The table lists 15 crystals of space group Cm that contain germanium together with their band gaps, calculated with r2SCAN+rVV10 in VASP 6.6.1. All calculations use structures relaxed beforehand with PBEsol. No calculation enters the mean atomic mass, which is given by the formula of each crystal.

```json
[
  {"crystal": "Li4Al2Ga4GeSn", "band gap (eV)": 0.000, "mean atomic mass (u)": 46},
  {"crystal": "NbWSi2Ge2", "band gap (eV)": 0.000, "mean atomic mass (u)": 80},
  {"crystal": "CoNi7SiGe7", "band gap (eV)": 0.000, "mean atomic mass (u)": 63},
  {"crystal": "SiGeSn2", "band gap (eV)": 0.000, "mean atomic mass (u)": 85},
  {"crystal": "SiGe8SnC2", "band gap (eV)": 0.000, "mean atomic mass (u)": 63},
  {"crystal": "Si3Ge4Sn3", "band gap (eV)": 0.358, "mean atomic mass (u)": 73},
  {"crystal": "Ge3TeSeS", "band gap (eV)": 0.412, "mean atomic mass (u)": 76},
  {"crystal": "Ge4TeSe2S", "band gap (eV)": 0.440, "mean atomic mass (u)": 76},
  {"crystal": "SiGe", "band gap (eV)": 0.643, "mean atomic mass (u)": 50},
  {"crystal": "Si7Ge5", "band gap (eV)": 0.739, "mean atomic mass (u)": 47},
  {"crystal": "Zn2GeO3", "band gap (eV)": 1.691, "mean atomic mass (u)": 42},
  {"crystal": "Mg2HfGeO6", "band gap (eV)": 3.697, "mean atomic mass (u)": 40},
  {"crystal": "Ga2SiGeO7", "band gap (eV)": 3.763, "mean atomic mass (u)": 32},
  {"crystal": "Al2SiGeO7", "band gap (eV)": 4.410, "mean atomic mass (u)": 24},
  {"crystal": "Sc2SiGeO7", "band gap (eV)": 5.102, "mean atomic mass (u)": 28}
]
```

- A higher mean atomic mass goes, as a rule, with a smaller band gap.
- The tendency does not hold for Ge4TeSe2S and Li4Al2Ga4GeSn. With a mean atomic mass of 76 u, Ge4TeSe2S exceeds Li4Al2Ga4GeSn (46 u), but the band gap of Ge4TeSe2S, 0.440 eV, is larger than that of Li4Al2Ga4GeSn, 0.000 eV.
- The 5 crystals that contain oxygen have a mean band gap of 3.733 eV. For the remaining crystals the mean is 0.259 eV.